All 12 aluminium vacancies in the table were run through GPAW 26.7.0 with r2SCAN to obtain their maximum atomic spin moment, defect formation energy and maximum gap near the Fermi level.

| crystal | crystal structure | defect | max. spin moment of an atom (μB) | defect formation energy (eV) | max. gap near the Fermi level (eV) |
|---|---|---|---|---|---|
| Al2CO | P-6m2 | Al vacancy (next to 3 C and 2 O), cell of 31 atoms | 0.10 | 5.957 | 1.08 |
| Al2AsP | R3m | Al vacancy (next to 1 As and 3 P), cell of 27 atoms | 0.25 | 5.233 | 1.30 |
| Al2S3 | Cc | Al vacancy (site 2 of 2), cell of 29 atoms | 0.25 | 2.480 | 2.57 |
| Al5AsP4 | Imm2 | Al vacancy (next to 1 As and 3 P), cell of 29 atoms | 0.26 | 5.233 | 0.91 |
| Al4As3P | P-43m | Al vacancy, cell of 31 atoms | 0.26 | 4.782 | 1.00 |
| AlGaS3 | Cm | Al vacancy (4-fold site), cell of 29 atoms | 0.33 | 5.361 | 0.91 |
| AlF3 | ReO3 type | Al vacancy, cell of 31 atoms | 0.34 | 19.478 | 8.03 |
| ZnAl4CdO8 | F-43m | Al vacancy, cell of 27 atoms | 0.35 | 12.011 | 2.97 |
| ScAl2InO6 | R3 | Al vacancy (site 1 of 2), cell of 39 atoms | 0.37 | 12.899 | 3.39 |
| Al3InO6 | R3 | Al vacancy (site 2 of 3), cell of 39 atoms | 0.38 | 12.905 | 3.54 |
| Al2SiO5 | P-1 | Al vacancy (site 4 of 4), cell of 31 atoms | 0.44 | 12.953 | 5.62 |
| Al4GeO8 | C2/m | Al vacancy (4-fold site), cell of 25 atoms | 0.50 | 12.691 | 3.46 |

As a rule, though with exceptions, the maximum atomic spin moment is larger in crystals whose defect formation energy is higher. Compared with the Al vacancy in Al4GeO8, the Al vacancy in AlF3 has a higher defect formation energy, 19.478 eV against 12.691 eV, and nevertheless a smaller maximum atomic spin moment, 0.34 μB against 0.50 μB. Of all entries, the Al vacancy in Al4GeO8 comes out with the largest maximum atomic spin moment (0.50 μB) and the Al vacancy in Al2CO with the smallest maximum atomic spin moment (0.10 μB).